Band gap and volume per atom of crystals that contain scandium

Using the unnamed code and r2SCAN, the band gap and volume per atom were calculated for 16 crystals that contain scandium, as listed in the table below.

| crystal | band gap (eV) | volume per atom (Å³) |
|---|---|---|
| YScTa2O8 (C2) | 4.367 | 11.62 |
| ScAl2GaN4 (Pm) | 3.724 | 11.60 |
| LuScV2O8 (I-4m2) | 3.149 | 12.24 |
| ScTaPb2O6 (Fm-3m) | 3.071 | 13.44 |
| Sc3GaN4 (I4/mmm) | 0.958 | 10.97 |
| ScAl2InN4 (P4/mmm) | 0.814 | 10.37 |
| ScInS2 (P6_3/mmc) | 0.672 | 22.52 |
| Sc4GaN5 (I4/mmm) | 0.535 | 11.05 |
| LaYSc8Ga2N12 (C2/m) | 0.308 | 12.13 |
| ScZrAg3Hg3 (Pm) | 0.000 | 19.88 |
| YScGe (I4/mmm) | 0.000 | 23.25 |
| Sc3Ru2 (P6_3/m) | 0.000 | 19.70 |
| ScP2 (P6/mmm) | 0.000 | 16.63 |
| ScRuGe2 (Heusler) | 0.000 | 15.80 |
| Sc2AlSi2 (Immm) | 0.000 | 17.49 |
| YScSi (I4/mmm) | 0.000 | 22.91 |

As a rule, the band gap goes down as the volume per atom goes up, though not in every case. ScInS2 and ScRuGe2 go against this: ScInS2 has a volume per atom of 22.52 Å³ and ScRuGe2 one of 15.80 Å³, but the band gap is 0.672 eV for ScInS2 and 0.000 eV for ScRuGe2, so that of ScInS2 is larger. Likewise, YScTa2O8 does not follow the pattern relative to ScAl2InN4. Its volume per atom is larger (11.62 Å³, compared with 10.37 Å³ for ScAl2InN4), and yet its band gap of 4.367 eV is larger than the value of 0.814 eV for ScAl2InN4. On average, the volume per atom comes to 11.22 Å³ for the 5 crystals that contain nitrogen and to 17.77 Å³ for the remaining ones. Of all the crystals listed, YScGe comes out with the largest volume per atom (23.25 Å³), while ScAl2InN4 has the smallest (10.37 Å³). Take LuScV2O8 and LaYSc8Ga2N12: their volume per atom hardly differs (12.24 Å³ versus 12.13 Å³), yet their band gap is 3.149 eV and 0.308 eV.